The table below lists the volume per atom, formation energy and density of 10 crystals that contain selenium, calculated with PET-OMat-S in UPET. The mean atomic mass requires no calculation, since it is determined by the formula alone.

\begin{tabular}{lrrrrr}
\hline
crystal & structure & volume per atom (Å³) & mean atomic mass (u) & formation energy (eV/atom) & density (g/cm³) \\
\hline
TlBiSe2 & R-3m & 30.7 & 143 & -0.45 & 7.721 \\
Zn3Cd3Te5Se & Cm & 31.8 & 104 & -0.47 & 5.435 \\
Cd3SnSe4 & Cmmm & 24.7 & 96 & -0.47 & 6.481 \\
Cd6Te2SeS3 & P3m1 & 30.0 & 92 & -0.55 & 5.097 \\
HfCoCu2Se4 & I-42m & 22.9 & 85 & -0.44 & 6.167 \\
ZnBe2CdTeSe3 & Cm & 23.0 & 70 & -0.61 & 5.058 \\
MgCuSe2 & Pmn2\_1 & 23.8 & 61 & -0.61 & 4.295 \\
Mg4Te2SeS & Pm & 29.4 & 58 & -1.09 & 3.277 \\
MgAl2Se2S2 & C2 & 24.3 & 43 & -1.09 & 2.929 \\
Li2Al2SeS3 & C2 & 21.0 & 30 & -1.24 & 2.407 \\
\hline
\end{tabular}

The largest volume per atom in the table belongs to Zn3Cd3Te5Se (31.8 Å³), the smallest to Li2Al2SeS3 (21.0 Å³). For most pairs of crystals, the one with the larger volume per atom also has the higher mean atomic mass. Mg4Te2SeS and HfCoCu2Se4 run against this tendency. Mg4Te2SeS has the larger volume per atom of the two (29.4 Å³ and 22.9 Å³), while its mean atomic mass is lower (58 u and 85 u). Of the crystals in the table, 4 contain tellurium. Their mean volume per atom is 28.6 Å³, against 24.6 Å³ for the others.